**Calculated mean nearest-neighbour distance, heat capacity at 300 K, elastic constant C12 and Grüneisen parameter for crystals that contain osmium**

We calculated mean nearest-neighbour distance, heat capacity at 300 K, elastic constant C12 and Grüneisen parameter for 13 crystals that contain osmium. The method was PET-OMAD-S and the program was UPET. The results are collected in the table below.

```
crystal  structure  mean nearest-neighbour distance (Å)  isobaric heat capacity at 300 K (J/(K·mol of atoms))  C12 (GPa)  Grüneisen parameter at 300 K
OsB2      P6_3/mmc                                1.970                                                    16     165.83                          1.31
OsS2          Pa-3                                2.279                                                    21      81.54                          1.55
OsSi         P2_13                                2.377                                                    22     186.40                          0.98
OsSe2         Pa-3                                2.465                                                    23      76.72                          1.70
OsSi     CsCl type                                2.541                                                    23     182.03                          2.39
AlOs     CsCl type                                2.591                                                    22     186.47                          1.90
Al2Os       I4/mmm                                2.602                                                    22     147.25                          1.67
TiOs     CsCl type                                2.651                                                    23     147.62                          1.85
OsTe2         Pa-3                                2.654                                                    24      68.02                          1.38
ScOs2     P6_3/mmc                                2.680                                                    24     191.23                          1.93
ZrOs2     P6_3/mmc                                2.696                                                    24     216.11                          1.98
HfOs     CsCl type                                2.792                                                    24     137.18                          1.75
ZrOs     CsCl type                                2.813                                                    24     134.11                          1.72
```

Most crystals with a higher heat capacity at 300 K also have a larger mean nearest-neighbour distance. This is a tendency, not a strict rule. Not every pair fits. Compare OsSe2 (heat capacity at 300 K 23 J/(K·mol of atoms), mean nearest-neighbour distance 2.465 Å) with Al2Os (heat capacity at 300 K 22 J/(K·mol of atoms), mean nearest-neighbour distance 2.602 Å). The heat capacity at 300 K is higher for OsSe2, and yet the mean nearest-neighbour distance is smaller. ZrOs has the largest mean nearest-neighbour distance in the table, 2.813 Å. At the other end, OsB2 has the smallest mean nearest-neighbour distance, 1.970 Å.